This memo reports longitudinal speed of sound, maximum zone-centre phonon frequency without LO shift, lattice parameter a and transverse speed of sound for 15 crystals with the cubic perovskite structure. All values come from PET-OMAD-S calculations in UPET 0.3.1.

| crystal | longitudinal speed of sound (km/s) | max. phonon at Γ, no LO shift (cm⁻¹) | a (Å) | transverse speed of sound (km/s) |
|---|---|---|---|---|
| RbPbI3 | 2.342 | 79.1 | 6.2354 | 1.19 |
| RbHgBr3 | 2.748 | 154.9 | 5.5095 | 1.32 |
| KHgBr3 | 2.805 | 158.4 | 5.4950 | 1.29 |
| KHgCl3 | 3.396 | 239.5 | 5.2190 | 1.54 |
| KCdCl3 | 4.088 | 255.3 | 5.1564 | 2.09 |
| LaGaSe3 | 4.100 | 230.4 | 4.9597 | 2.06 |
| CsCdF3 | 4.122 | 375.6 | 4.4644 | 2.14 |
| BaZrO3 | 6.635 | 484.2 | 4.1829 | 3.84 |
| SrZrO3 | 7.177 | 555.9 | 4.1278 | 4.08 |
| RbZnF3 | 5.078 | 371.3 | 4.1077 | 2.76 |
| BaTaO3 | 5.957 | 561.0 | 4.0747 | 3.25 |
| SrSnO3 | 6.600 | 690.0 | 4.0588 | 3.81 |
| SrTaO3 | 5.950 | 642.5 | 4.0176 | 3.02 |
| KTaO3 | 7.077 | 524.9 | 3.9851 | 4.13 |
| KMgH3 | 6.667 | 1217.9 | 3.9773 | 4.26 |

KMgH3 tops the table in transverse speed of sound with 4.26 km/s. RbPbI3 sits at the bottom with 1.19 km/s. In general, where the transverse speed of sound is higher, the longitudinal speed of sound is higher too.

The trend fails for KMgH3 against SrZrO3: KMgH3 leads in transverse speed of sound (4.26 km/s against 4.08 km/s), but its longitudinal speed of sound is lower (6.667 km/s against 7.177 km/s). For the 3 crystals that contain mercury, the transverse speed of sound averages 1.38 km/s. The rest average 3.05 km/s.